For 7 crystals that contain chlorine I give here the band gap, maximum zone-centre phonon frequency without LO shift, density and maximum atomic spin moment. The values come from my own calculations with PBEsol, run in the unnamed code.

| crystal | structure | band gap (eV) | max. phonon at Γ, no LO shift (cm⁻¹) | density (g/cm³) | max. spin moment of an atom (μB) |
|---|---|---|---|---|---|
| KMnAgCl6 | P312 | 0.672 | 320.3 | 2.81 | 2.7 |
| Na3CrCl6 | P-31c | 1.883 | 348.3 | 2.32 | 2.6 |
| Rb3Cr2Cl9 | P6_3/mmc | 1.528 | 374.3 | 3.06 | 2.5 |
| PaCl4 | I4_1/amd | 0.000 | 298.7 | 4.81 | 0.9 |
| KNaMnCl6 | P312 | 1.688 | 338.6 | 2.18 | 2.8 |
| KLiMnCl6 | P312 | 1.683 | 366.0 | 2.26 | 2.8 |
| CsCuBrCl2 | Cmcm | 0.000 | 247.5 | 4.28 | 0.5 |

Where one crystal has a higher maximum zone-centre phonon frequency without LO shift than another, its band gap is usually larger too. The band gap of Rb3Cr2Cl9 is smaller than that of Na3CrCl6 (1.528 eV against 1.883 eV), even though Rb3Cr2Cl9 has the higher maximum zone-centre phonon frequency without LO shift (374.3 cm⁻¹ against 348.3 cm⁻¹). No crystal here exceeds the maximum zone-centre phonon frequency without LO shift of Rb3Cr2Cl9, which is 374.3 cm⁻¹, and none falls below that of CsCuBrCl2, which is 247.5 cm⁻¹. PBEsol usually gives band gaps below the measured ones.